The volume per atom and formation energy of 10 crystals that contain hydrogen in this table come from BLYP calculations in SIESTA. Mean atomic mass is fixed by the formula, so it is not a result of these calculations.

| crystal | structure | mean atomic mass (u) | volume per atom (Å³) | formation energy (eV/atom) |
|---|---|---|---|---|
| Cs4HI2F | Cmmm | 101 | 44.151 | -1.72 |
| Cs2HI | P4/mbm | 98 | 45.530 | -1.10 |
| HfHClO | Pmm2 | 58 | 15.413 | -1.22 |
| SnHClO | Pmm2 | 43 | 19.328 | -1.03 |
| HfV2H4 | I4_1/a | 41 | 8.526 | -0.31 |
| ZrHClO | Pmm2 | 36 | 15.170 | -1.39 |
| ZrHfV4H8 | I-4 | 34 | 8.623 | -0.33 |
| NiH | rock salt | 30 | 6.771 | 0.03 |
| ZrV2H4 | I4_1/a | 28 | 8.720 | -0.34 |
| Li2AgH3 | C2/m | 21 | 9.439 | -0.23 |

Where the formation energy is higher, the volume per atom is usually smaller. Compare Cs2HI and ZrHClO: the formation energy is higher for Cs2HI (-1.10 eV/atom, against -1.39 eV/atom), but the volume per atom is larger (45.530 Å³, against 15.170 Å³).